**Crystals of four elements: minimum direct gaps**

For 10 crystals of four elements, the minimum direct gaps were calculated with r2SCAN0, using the unnamed plane-wave code. The results are given in the following table. Before these calculations, the structures were relaxed with PBEsol, which is not the method used here. Mean atomic masses follow from the formulas alone and are not part of the computed results.

| crystal | structure | minimum direct gap (eV) | mean atomic mass (u) |
|---|---|---|---|
| BaSrZr2O6 | Pmm2 | 6.3 | 50.3 |
| BaZr2PbO6 | Pmm2 | 5.9 | 62.3 |
| BaZr2GeO6 | Pmm2 | 5.6 | 48.8 |
| BaZr2SnO6 | Pmm2 | 5.2 | 53.4 |
| La2SnPbO6 | R-3 | 4.9 | 70.0 |
| YAlInN3 | P3m1 | 4.1 | 45.5 |
| LuZr2AlO7 | Imma | 3.7 | 45.1 |
| Al2GaIn2P5 | R3m | 2.9 | 50.8 |
| CsLiMoSe4 | F-43m | 2.8 | 78.8 |
| YNbCd2O6 | Fm-3m | 1.7 | 50.3 |

No clear connection between the minimum direct gap and the mean atomic mass is apparent in these data.